Calculated band gaps across crystals that contain calcium

The table lists the band gaps of 6 crystals that contain calcium, which we calculate with HSE12 in VASP. Before these calculations, we relax the crystal structures with r2SCAN. The mean atomic mass does not come from the calculations but follows from the formula.

| crystal | mean atomic mass (u) | band gap (eV) |
|---|---|---|
| CaF2 (fluorite) | 26.0 | 10.0 |
| Ca3PbF8 (Pm-3m) | 40.0 | 6.9 |
| CaPbF4 (P4/mmm) | 53.9 | 6.2 |
| CaPb3F8 (Pm-3m) | 67.8 | 6.1 |
| CaMgC4 (Cmmm) | 18.7 | 3.7 |
| CaMgSi2P4 (I-4) | 30.6 | 2.2 |

The band gap does not follow the mean atomic mass in any clear way here. At 10.0 eV, the band gap of CaF2 exceeds that of every other crystal here, and at 2.2 eV, the band gap of CaMgSi2P4 falls below all the rest.